Below are 7 films with (001) faces with their mean nearest-neighbour distance and surface energy. The values come from SevenNet-l3i5 calculations in SevenNet.

```
crystal,crystal structure,film,mean nearest-neighbour distance (Å),surface energy (J/m²)
Ni(001),fcc,8.7 Å,2.4713,2.3
Zr2HfN3(001),Immm,9.7 Å,2.2201,2.1
NiSi(001),Pnma,8.5 Å,2.2836,1.6
Ti3Al2Cu(001),P2/m,6.8 Å,2.6843,1.5
CdAg2(001),Immm,4.5 Å,2.9501,0.9
ScAs(001),rock salt,8.1 Å,2.6946,0.6
TlBr(001),rock salt,10.2 Å,3.2949,0.1
```

The surface energy tends to fall as the mean nearest-neighbour distance rises. The tendency does not hold for Ni(001) and Zr2HfN3(001). Although Ni(001) has the larger mean nearest-neighbour distance of the two (2.4713 Å, 2.2201 Å), its surface energy of 2.3 J/m² is higher than the 2.1 J/m² of Zr2HfN3(001). Compare Ti3Al2Cu(001) and ScAs(001): the mean nearest-neighbour distance is 2.6843 Å and 2.6946 Å, practically the same, but the surface energy is 1.5 J/m² and 0.6 J/m². Of all the entries, TlBr(001) has the largest mean nearest-neighbour distance, at 3.2949 Å. The smallest is that of Zr2HfN3(001), at 2.2201 Å.